Table of density, band gap, formation energy and mean nearest-neighbour distance for crystals that contain silver

Calculated values of density, band gap, formation energy and mean nearest-neighbour distance for 17 crystals that contain silver follow. Method: vdW-DF3-opt2. Program: Quantum ESPRESSO 7.5.

| crystal | density (g/cm³) | band gap (eV) | formation energy (eV/atom) | mean nearest-neighbour distance (Å) |
|---|---|---|---|---|
| AgPd2Sn (P4/mmm) | 10.7 | 0.00 | -0.3037 | 2.808 |
| AgAu2Sn (P4/mmm) | 13.4 | 0.00 | -0.0855 | 2.874 |
| In4CuAgAs2Te4 (C222) | 5.7 | 0.00 | -0.1934 | 2.642 |
| GaCd2AgSe4 (I-42m) | 5.6 | 0.30 | -0.5101 | 2.509 |
| AgGaS2 (I-42d) | 4.7 | 0.84 | -0.5841 | 2.360 |
| BeAg2GeS4 (I-42m) | 4.5 | 0.58 | -0.4833 | 2.246 |
| GaCd2AgS4 (I-42m) | 4.7 | 0.81 | -0.6500 | 2.390 |
| AlAgHg2Se4 (I-42m) | 6.6 | 0.00 | -0.3935 | 2.508 |
| BeAg2PbS4 (I-42m) | 5.4 | 0.00 | -0.3966 | 2.270 |
| Zn2AlAgSe4 (I-42m) | 5.1 | 1.05 | -0.6653 | 2.444 |
| Al2GaAg3S6 (P31m) | 4.8 | 1.26 | -0.7131 | 2.417 |
| Zn2GaAgS4 (I-42m) | 4.4 | 1.33 | -0.7339 | 2.334 |
| HfBeAg2S4 (I-42m) | 5.3 | 1.79 | -0.8507 | 2.263 |
| Mg2GaAgS4 (I-42m) | 3.3 | 1.99 | -1.0824 | 2.366 |
| GaCd2AgSe2S2 (Fmm2) | 5.2 | 0.58 | -0.5752 | 2.427 |
| BeAg2SnS4 (I-42m) | 4.7 | 0.22 | -0.5022 | 2.267 |
| MgZnGaAgS4 (I-4) | 3.9 | 1.71 | -0.9075 | 2.350 |

AgAu2Sn has the highest formation energy in the table (-0.0855 eV/atom), Mg2GaAgS4 the lowest formation energy (-1.0824 eV/atom). As a rule, the formation energy is lower where the band gap is larger. BeAg2GeS4 and GaCd2AgSe4 run against the tendency. BeAg2GeS4 has the larger band gap, 0.58 eV against 0.30 eV, yet the higher formation energy, -0.4833 eV/atom against -0.5101 eV/atom. Crystals that contain tin (3 in the table) average -0.2971 eV/atom in formation energy, the remaining ones -0.6242 eV/atom.